## Results for crystals that contain sodium: band gaps

For 7 crystals that contain sodium, the table gives the band gaps as we calculate them with r2SCAN, using VASP. Before these calculations, PBE relaxes all crystal structures. The mean atomic mass does not come from the calculations: it follows from the formula. Calculations of this kind do not show whether all of these crystals can be made, and some exist only on paper.

| crystal | band gap (eV) | mean atomic mass (u) |
|---|---|---|
| NaBF4 (Cmcm) | 8.8 | 18.30 |
| NaLaZr2O6 (P4/mmm) | 3.7 | 44.03 |
| Na3In2Cl5 (C2/m) | 3.0 | 47.59 |
| Na2SnPbO4 (P-6m2) | 0.0 | 54.49 |
| KNaPbPN (Pmm2) | 0.0 | 62.85 |
| Na5Au3O4 (I4/mmm) | 0.5 | 64.15 |
| NaLiNb2Se6 (R32) | 0.0 | 68.96 |

In most cases, a higher mean atomic mass goes with a smaller band gap. Na5Au3O4 and Na2SnPbO4 go against this tendency: Na5Au3O4 has the higher mean atomic mass (64.15 u against 54.49 u), yet its band gap is larger, 0.5 eV against 0.0 eV.